**Defect formation energy and maximum shift of a host atom for lithium interstitials**

Below are 9 lithium interstitials with their defect formation energy and maximum shift of a host atom. All values are calculated: MACE-MPA-0, run in MACE 0.3.16.

```
crystal    crystal structure                                                                       defect  defect formation energy (eV)  max. shift of a host atom (Å)
InAlN2                  R-3m  Li interstitial, −0.5% biaxial strain in the (0001) plane, cell of 29 atoms                          2.07                            0.3
ZnAl2O4               spinel                                            Li interstitial, cell of 29 atoms                          0.84                            0.3
PaYO4               I4_1/amd                                            Li interstitial, cell of 25 atoms                          0.76                            0.1
GaP                 wurtzite                                            Li interstitial, cell of 37 atoms                         -0.03                            0.1
GaAs             zinc blende                                            Li interstitial, cell of 33 atoms                         -0.20                            0.1
Al3InSb4                Pmm2                                            Li interstitial, cell of 33 atoms                         -0.21                            0.1
GaSb             zinc blende                                            Li interstitial, cell of 33 atoms                         -0.31                            0.1
MgO2                    Pa-3                                            Li interstitial, cell of 25 atoms                         -0.59                            0.3
MgCdSn2O6                 R3                                            Li interstitial, cell of 41 atoms                         -1.24                            0.3
```

The Li interstitial in InAlN2 has the highest defect formation energy in the table, 2.07 eV. The Li interstitial in MgCdSn2O6 has the lowest, -1.24 eV. I find no clear relation between the maximum shift of a host atom and the defect formation energy in this table. Averaged over the 3 crystals that contain aluminium, the defect formation energy is 0.90 eV. For the others it is -0.27 eV.

The energies assume neutral defects. Atoms added or removed come from or go to the pure elements.